We calculate minimum direct gaps for 14 crystals that contain aluminium with AM05, running VASP, and list the results below. The structures come from an earlier relaxation with PBE, a different method from the one used here. The column of mean atomic mass comes from the chemical formula alone.

| crystal | structure | mean atomic mass (u) | minimum direct gap (eV) |
|---|---|---|---|
| AlN | rock salt | 20 | 5.339 |
| Al2SiGeO7 | Cm | 24 | 3.499 |
| AlGaO3 | Cm | 29 | 3.092 |
| BaTiAl2O6 | R32 | 34 | 1.678 |
| LaAl2GaO6 | R3 | 36 | 3.810 |
| AlCuS2 | Pmn2_1 | 39 | 0.429 |
| AlGaIn2O6 | R3 | 42 | 2.140 |
| TaAlO4 | P-4m2 | 45 | 2.921 |
| TaAlO4 | I4_1md | 45 | 2.549 |
| AlGa5P6 | Cm | 47 | 1.625 |
| CsAlBrF2 | Imm2 | 56 | 2.961 |
| AlIn5N6 | P31m | 57 | 0.210 |
| AlIn4P5 | Imm2 | 64 | 0.859 |
| Al2In5As3P4 | R3m | 70 | 0.262 |

For the minimum direct gap, AlN leads the table with 5.339 eV, and AlIn5N6 comes last with 0.210 eV. The table shows the mean atomic mass mostly running against the minimum direct gap: larger minimum direct gap, lower mean atomic mass. CsAlBrF2 and AlCuS2 do not fit the tendency. With the larger minimum direct gap (2.961 eV against 0.429 eV), CsAlBrF2 still has the higher mean atomic mass (56 u against 39 u). One more counterexample comes from TaAlO4 (P-4m2) and BaTiAl2O6. For minimum direct gap, we get 2.921 eV for TaAlO4 (P-4m2) and 1.678 eV for BaTiAl2O6. For mean atomic mass, we get 45 u for TaAlO4 (P-4m2) and 34 u for BaTiAl2O6. So TaAlO4 (P-4m2) has the larger minimum direct gap but the higher mean atomic mass. Mean minimum direct gap: 0.868 eV for the 4 crystals that contain indium, 2.790 eV for all others.